Computed minimum direct gaps for a set of crystals of space group Fm-3m that contain oxygen

This section turns to 16 crystals of space group Fm-3m that contain oxygen, whose minimum direct gaps were computed with LDA as implemented in GPAW 26.7.0 and are listed in the table that follows. The calculations start from crystal structures that had already been relaxed with PBE. The column of mean atomic masses stands apart from the rest, as these values follow from the formula rather than from the calculations.

```
crystal,mean atomic mass (u),minimum direct gap (eV)
TiSnPb2O6,67.7,2.462
Ba2TiSnO6,53.7,2.675
BaSrHf2O6,67.8,3.483
Ba2HfPbO6,75.6,1.911
Ba2ZrTiO6,51.0,2.211
Sr2TaAlO6,47.9,3.492
Ca2TiSiO6,25.2,2.367
Ba2TaBiO6,76.1,2.543
ZrTiPb2O6,64.9,2.380
Ca2HfSnO6,47.3,3.387
Sr2HfSnO6,56.8,3.624
Sr2ZnMoO6,43.3,2.223
Sr2AlSbO6,42.0,1.766
SrSn2PbO6,62.8,0.613
ZrHfPb2O6,78.0,2.243
Ba2HfTiO6,59.7,2.296
```

Of all the crystals listed, Sr2HfSnO6 shows the largest minimum direct gap (3.624 eV), while the smallest minimum direct gap belongs to SrSn2PbO6 (0.613 eV). For the crystals considered here, knowing the minimum direct gap says little about the mean atomic mass, as no consistent relation between them can be seen. The mean minimum direct gap is 1.922 eV among the 5 crystals that contain lead and 2.733 eV among those that do not. Although the minimum direct gap of Ba2ZrTiO6 (2.211 eV) is almost identical to that of ZrHfPb2O6 (2.243 eV), the two differ markedly in mean atomic mass, with 51.0 u against 78.0 u.